## Minimum direct gap and ionisation energy in a set of films with (10-10) faces

The table lists 7 films with (10-10) faces. For each, it gives the minimum direct gap and ionisation energy. All values were calculated with PBE in SIESTA.

| crystal | crystal structure | film | minimum direct gap (eV) | ionisation energy (eV) |
|---|---|---|---|---|
| Ga5InAs3P3(10-10) | P31m | 6.0 Å | 1.402 | 5.365 |
| Pb3Te2S(10-10) | P-3m1 | 7.8 Å | 0.633 | 4.465 |
| Al6As5P(10-10) | P31m | 6.0 Å | 1.346 | 5.398 |
| AlInSe3(10-10) | R32 | 7.8 Å | 1.013 | 5.499 |
| Cd6TeSe2S3(10-10) | P31m | 13.0 Å | 1.429 | 5.587 |
| GaN(10-10) | wurtzite | 11.0 Å | 1.526 | 5.646 |
| Na2MgSn(10-10) | P6_3/mmc | 4.3 Å | 0.266 | 2.339 |

Among these crystals, GaN(10-10) has the highest ionisation energy. Na2MgSn(10-10) has the lowest one. A larger minimum direct gap mostly goes with a higher ionisation energy. The link is not strict. Ga5InAs3P3(10-10) and AlInSe3(10-10) break this trend. Ga5InAs3P3(10-10) has the larger minimum direct gap of the two, 1.402 eV against 1.013 eV. Yet its ionisation energy is lower: 5.365 eV against 5.499 eV.